For 12 crystals of three elements, this entry gives mean nearest-neighbour distance and density as obtained from SevenNet-l3i5 calculations in SevenNet. Being fixed by the formula, the mean atomic mass is listed for reference and was not calculated.

```
crystal,mean atomic mass (u),mean nearest-neighbour distance (Å),density (g/cm³)
LiAgCl2 (Pmn2_1),46.4,2.438,3.195
Li2GeO3 (Cmc2_1),22.4,1.829,3.355
CsAsF6 (R-3),40.2,1.970,3.463
Mg4CBr4 (I4/mmm),47.6,2.583,3.888
Al5GaSb6 (Cm),77.9,2.690,4.287
Sc3GaN4 (R-3m),32.6,2.222,4.877
RbCd4P3 (R-3m),78.5,2.735,4.966
TiVN2 (Pmm2),31.7,2.082,5.704
GaAgO2 (P6_3/mmc),52.4,2.051,6.932
YFeCo (Imma),67.9,2.695,7.003
CdPtPb (half-Heusler),171.6,2.892,11.471
WMoN2 (Imm2),77.0,2.179,12.344
```

In this set the mean nearest-neighbour distance is largest for CdPtPb (2.892 Å) and smallest for Li2GeO3 (1.829 Å). A larger mean nearest-neighbour distance goes, on the whole, with a higher mean atomic mass. Compared with WMoN2, Mg4CBr4 has a larger mean nearest-neighbour distance, 2.583 Å against 2.179 Å. Even so, its mean atomic mass of 47.6 u is lower than that of WMoN2, 77.0 u.